Computed formation energy, net spin moment per atom and volume per atom for crystals that contain zinc

For 8 crystals that contain zinc, the formation energy, net spin moment per atom and volume per atom were calculated with PBE+U, using VASP, and are collected in the table.

```
crystal,formation energy (eV/atom),net moment per atom (μB),volume per atom (Å³)
Gd2Mg9Zn8Os4 (I-42m),0.032,0.7,20.1
EuMn2Zn10 (Cmcm),-0.069,1.1,16.5
Eu4ZrZn15 (R-3m),-0.100,1.5,21.2
Sr2Eu2Zn3Si5 (P-6m2),-0.416,1.2,23.6
VZn2P2O9 (I4cm),-2.443,0.1,13.5
CsZnFeF6 (Imma),-2.800,0.0,16.6
Sr2Zn2CoF10 (C2/m),-3.161,0.0,13.3
RbGdZnF6 (P2_1/m),-3.506,0.8,16.4
```

In general, the net spin moment per atom is larger where the volume per atom is larger. Not all crystals follow this pattern. For Gd2Mg9Zn8Os4, the volume per atom is 20.1 Å³ and thus larger than the 16.5 Å³ of EuMn2Zn10, while the net spin moment per atom of Gd2Mg9Zn8Os4 (0.7 μB) is smaller than that of EuMn2Zn10 (1.1 μB). For EuMn2Zn10 and CsZnFeF6, the values of volume per atom lie close together (16.5 Å³, 16.6 Å³), whereas those of net spin moment per atom do not (1.1 μB, 0.0 μB).